Given below are ionisation energy and band gap of 10 films that contain indium, as calculated with HSE06@PBE using GPAW 26.7.0. Relaxation of the structures was done earlier, with PBEsol, a different method.

| crystal | crystal structure | film | ionisation energy (eV) | band gap (eV) |
|---|---|---|---|---|
| AlGaIn2As4(010) | Cm | 4.2 Å | 5.61 | 2.2 |
| LiInAsCl(11-20) | R3m | 4.2 Å | 5.87 | 2.9 |
| GaInO3(10-10) | P6_3/mmc | 11.5 Å | 7.25 | 2.6 |
| LiInO2(100) | I4_1/amd | 6.5 Å | 6.57 | 3.2 |
| InF3(11-20) | R-3c | 13.5 Å | 11.46 | 5.2 |
| InAlSb2(11-20) | P3m1 | 6.7 Å | 5.24 | 1.0 |
| GaInP2(11-20) | R3m | 4.0 Å | 5.93 | 2.5 |
| InBiS3(010) | P2_1/m | 3.9 Å | 6.47 | 3.0 |
| In2O3(0001) | R-3c | 9.7 Å | 7.71 | 2.8 |
| Al2In3As5(100) | Imm2 | 4.2 Å | 5.71 | 2.2 |

Where the band gap is larger, the ionisation energy is usually higher as well. Against this trend, the ionisation energy of LiInAsCl(11-20) (5.87 eV) is lower than that of GaInO3(10-10) (7.25 eV), even though the band gap of LiInAsCl(11-20) (2.9 eV) is larger than that of GaInO3(10-10) (2.6 eV). The 3 crystals that contain aluminium have a mean band gap of 1.8 eV, the others a mean of 3.2 eV.